Table contents: work function and density of states near the Fermi level of 7 films with (110) faces, from BLYP calculations performed with VASP 6.6.1. All structures had been relaxed with PBEsol prior to these calculations.

```
crystal                crystal structure                    film  work function (eV)  DOS within 0.2 eV of the Fermi level (states/eV per atom)
Al2RhRu(110)                      P4/mmm                   6.3 Å                 4.4                                                      0.755
Al5Co2NiIr2(110)                       –  8 Å, Al at the surface                 4.1                                                      0.599
TiRu(110)                      CsCl type                  12.9 Å                 4.1                                                      0.639
MoSiGe(110)                         I4mm                   9.2 Å                 3.9                                                      0.555
ZrTi2N2O(110)                       I4mm                  10.9 Å                 2.2                                                      0.453
TiH2(110)                       fluorite                  10.8 Å                 3.0                                                      0.553
Al13Co6Ni3Pt2Ir6(110)                  –  8 Å, Pt at the surface                 4.5                                                      0.628
```

A larger work function is mostly accompanied by a higher density of states near the Fermi level. Al13Co6Ni3Pt2Ir6(110) deviates from this trend: its work function (4.5 eV) exceeds that of Al2RhRu(110) (4.4 eV), yet its density of states near the Fermi level (0.628 states/eV per atom) is lower than that of Al2RhRu(110) (0.755 states/eV per atom). For the subset of 3 crystals that contain aluminium, the mean density of states near the Fermi level is 0.661 states/eV per atom. For the remaining crystals it is 0.550 states/eV per atom.